Density and elastic constant C33 of crystals of three elements

Each row of the table is one of 9 crystals of three elements, and the columns give the density and elastic constant C33. These numbers were not measured but calculated, with PET-OMat-S in UPET 0.3.1.

| crystal | density (g/cm³) | C33 (GPa) |
|---|---|---|
| TiTaIr2 (P4/mmm) | 16.355 | 362.93 |
| Ir4Si3Ge (R3) | 13.758 | 331.17 |
| Co10NiIr (P3m1) | 10.298 | 337.54 |
| FeCo2Ni (R-3m) | 8.751 | 266.74 |
| TiAl2Pt (P4/mmm) | 7.946 | 153.10 |
| Fe3TeO6 (R3) | 5.516 | 159.16 |
| ZrSn3Se8 (R-3m) | 5.378 | 63.56 |
| AlGa4Sb5 (I-4) | 5.051 | 75.09 |
| Li4GaH4 (I4/m) | 1.909 | 75.68 |

The density spans a range from 1.909 g/cm³ for Li4GaH4 up to 16.355 g/cm³ for TiTaIr2. These are the lowest and highest values in the table. As a rule, crystals with a higher elastic constant C33 also have a higher density, though the rule does not hold in every case. One exception is given by Li4GaH4 and ZrSn3Se8, with values of elastic constant C33 of 75.68 GPa and 63.56 GPa and values of density of 1.909 g/cm³ and 5.378 g/cm³. Here the crystal with the higher elastic constant C33, Li4GaH4, has the lower density. Taking the mean density over the 3 crystals that contain iridium gives 13.470 g/cm³. For the remaining crystals, the mean is 5.758 g/cm³.